## Crystals that contain lead: elastic constant C11, elastic constant C12 and elastic constant C13

We report the elastic constant C11, elastic constant C12 and elastic constant C13 of 17 crystals that contain lead. The values were obtained from PBE calculations in the unnamed code. The column for mean atomic mass is derived from the formula, not from the calculations.

| crystal | structure | mean atomic mass (u) | C11 (GPa) | C12 (GPa) | C13 (GPa) |
|---|---|---|---|---|---|
| NbRuPb2O6 | P4/mmm | 70.44 | 295 | 124 | 99 |
| Si2PbN4 | I-42d | 45.63 | 279 | 124 | 143 |
| TiSnPb2O6 | P4/mmm | 67.70 | 276 | 102 | 104 |
| SrGe2PbO6 | P4/mmm | 53.61 | 262 | 104 | 105 |
| Be3PbO4 | P-62c | 37.28 | 258 | 115 | 61 |
| Sr2TiPbO6 | P4/mmm | 52.63 | 254 | 76 | 72 |
| Ba2HfPbO6 | P4/mmm | 75.63 | 252 | 68 | 67 |
| Ba2ZrPbO6 | P4/mmm | 66.91 | 244 | 68 | 67 |
| Sr2MgNb2PbO9 | P-3m1 | 49.10 | 239 | 86 | 81 |
| GePbC2 | P3m1 | 75.96 | 237 | 61 | 40 |
| Si14GePb | P-42m | 42.06 | 133 | 52 | 52 |
| MoPb2 | P6_222 | 170.12 | 121 | 57 | 68 |
| SnPb2Se3 | P-3m1 | 128.34 | 82 | 24 | 35 |
| CdPb2Te2Se | P-3m1 | 143.50 | 67 | 33 | 33 |
| MgSnPb4Te6 | P-3m1 | 144.78 | 66 | 24 | 30 |
| Si2SnPb5 | P3m1 | 151.36 | 49 | 22 | 19 |
| TlPb | R-3m | 205.79 | 49 | 28 | 25 |

In most cases, the crystals with the higher elastic constant C11 also have the higher elastic constant C12. The tendency does not hold for TiSnPb2O6 and Be3PbO4. Although TiSnPb2O6 has a higher elastic constant C11, 276 GPa compared with 258 GPa, its elastic constant C12 of 102 GPa is lower than the 115 GPa of Be3PbO4. Separating the 8 crystals that contain oxygen from the rest gives mean elastic constant C11 values of 260 GPa and 120 GPa, respectively.